The maximum zone-centre phonon frequency without LO shift, formation energy and mean nearest-neighbour distance of 10 crystals that contain tungsten were calculated with MACE-MPA-0, using MACE 0.3.16, and are given in the table.

| crystal | max. phonon at Γ, no LO shift (cm⁻¹) | formation energy (eV/atom) | mean nearest-neighbour distance (Å) |
|---|---|---|---|
| TiWC (R3m) | 599.04 | -0.42 | 2.1005 |
| Fe7W (Im-3m) | 260.96 | 0.05 | 2.5064 |
| Al5CoW2 (P4/mmm) | 347.85 | -0.10 | 2.6296 |
| W2MoN3 (I4/mmm) | 510.11 | -0.14 | 2.1461 |
| ZrW3Si4 (Cmc2_1) | 422.29 | -0.15 | 2.4974 |
| NbW3 (Cu3Au type) | 180.57 | 0.44 | 2.9058 |
| NbW2CN2 (Pm) | 616.36 | -0.30 | 2.0564 |
| NbW2MoC4 (Pmm2) | 621.74 | -0.13 | 2.1968 |
| CoNiW2 (Pmmm) | 216.21 | 0.05 | 2.6400 |
| TaNbW2 (P4/mmm) | 220.95 | -0.07 | 2.8105 |

Formation energy tends to be higher where mean nearest-neighbour distance is larger. TaNbW2 and Fe7W go against this: TaNbW2 has the larger mean nearest-neighbour distance (2.8105 Å against 2.5064 Å) but the lower formation energy (-0.07 eV/atom against 0.05 eV/atom). Of all entries, NbW3 has the highest formation energy, 0.44 eV/atom, and TiWC the lowest formation energy, -0.42 eV/atom. Formation energy averages -0.28 eV/atom over the 3 crystals that contain carbon and 0.01 eV/atom over the remaining ones.